### Crystals of space group P3m1 that contain sulfur: calculated lattice parameter a and formation energy

Calculations with LDA in SIESTA have given us the lattice parameter a and formation energy of 14 crystals of space group P3m1 that contain sulfur, which are set out in the table below.

| crystal | a (Å) | formation energy (eV/atom) |
|---|---|---|
| TiReSeS3 | 3.2581 | -0.9657 |
| TaReSeS3 | 3.2595 | -0.8666 |
| NbMoSe2S2 | 3.2766 | -1.0151 |
| TiMoSe3S | 3.3054 | -0.9643 |
| Al2CuGeS5 | 3.4839 | -0.8958 |
| NbSnSeS3 | 3.5255 | -0.8572 |
| Pt3WSe7S | 3.6274 | -0.3226 |
| ZrSeS | 3.6594 | -1.6147 |
| MgZn2S3 | 3.8383 | -1.0390 |
| MgCd2S3 | 4.0637 | -0.9685 |
| MgCdHgS3 | 4.0822 | -0.8711 |
| MgHg2S3 | 4.1075 | -0.7000 |
| MgZn5Te5S | 4.1966 | -0.4059 |
| Ca4As2S | 4.8010 | -1.1067 |

As far as this table shows, the formation energy and the lattice parameter a vary independently of each other. The 7 crystals that contain selenium have a mean lattice parameter a of 3.4160 Å, against 4.0819 Å for the remaining ones.

TiReSeS3 and MgCd2S3 have almost the same formation energy (-0.9657 eV/atom and -0.9685 eV/atom), yet their lattice parameter a differs clearly, at 3.2581 Å and 4.0637 Å. Along MgZn2S3 3.8383 Å, MgCd2S3 4.0637 Å, MgHg2S3 4.1075 Å, where only one element is replaced by the next one down its group, each step brings a rise in the lattice parameter a.